Computed values of Fermi velocity and formation energy for crystals that contain tantalum

In the following table I have gathered the Fermi velocity and formation energy of 14 crystals that contain tantalum, which were obtained from PBE calculations carried out in VASP.

```
crystal  structure  mean Fermi velocity (×10⁵ m/s)  formation energy (eV/atom)
HfTaC         P3m1                           2.923                      −0.633
Ta2CN         Imm2                           3.443                      −0.728
LiTaRu2    Heusler                           3.923                      −0.184
ZrTa2         Fmmm                           4.035                       0.108
TiTaAl2       Pmmm                           4.161                      −0.326
ZrTa          Cmmm                           4.170                       0.154
TaBiS2        R-3m                           4.267                       0.017
TaNb2         Fmmm                           4.645                      −0.002
Ta3W          Cmmm                           4.842                      −0.021
TaMoB2        R-3m                           5.201                      −0.464
HfTaSi2       Cmmm                           5.283                      −0.327
TaVRe2        P2/m                           5.456                      −0.211
Ta2N     CdI2 type                           6.488                      −0.807
TaWMo         Fmm2                           7.450                      −0.077
```

For these crystals, the formation energy and the Fermi velocity vary without any clear connection to each other. The two ends of the range of formation energy are ZrTa, with the highest formation energy of 0.154 eV/atom, and Ta2N, with the lowest formation energy of −0.807 eV/atom.